## Computed change in volume per atom and gap between filled and empty levels for point defects in crystals that contain oxygen

Each row holds one of 10 point defects in crystals that contain oxygen, together with its change in volume per atom and gap between filled and empty levels. The values come from r2SCAN calculations run in the unnamed plane-wave code.

| crystal | crystal structure | defect | change in volume (%) | gap between filled and empty levels (eV) |
|---|---|---|---|---|
| BaMg2P2O8 | R-3 | 25% As | 2.00 | 5.43 |
| La2Zn2SbAsO2 | P4mm | In-doped, cell of 32 atoms | 1.68 | 0.00 |
| HfO2 | P4_2/nmc | Re-doped, cell of 48 atoms | -0.91 | 0.59 |
| Mg2GeO4 | spinel | Cd-doped, cell of 56 atoms | 1.62 | 3.56 |
| SrRuP2O8 | C2/m | Si-doped, cell of 36 atoms | 0.71 | 0.00 |
| Sc4Se2SO3 | C2 | As-doped, cell of 40 atoms | -0.04 | 0.00 |
| ZrO2 | P2_1/c | Ru-doped, cell of 24 atoms | -0.81 | 0.55 |
| Bi2SeO2 | I4/mmm | Y-doped, cell of 25 atoms | -0.60 | 1.22 |
| LiLaTi2O6 | Pmm2 | Hf-doped, cell of 40 atoms | 2.06 | 2.67 |
| Y3BiO3 | C2/m | S-doped, cell of 28 atoms | 3.20 | 0.49 |

In this table, change in volume per atom and gap between filled and empty levels show no clear relation.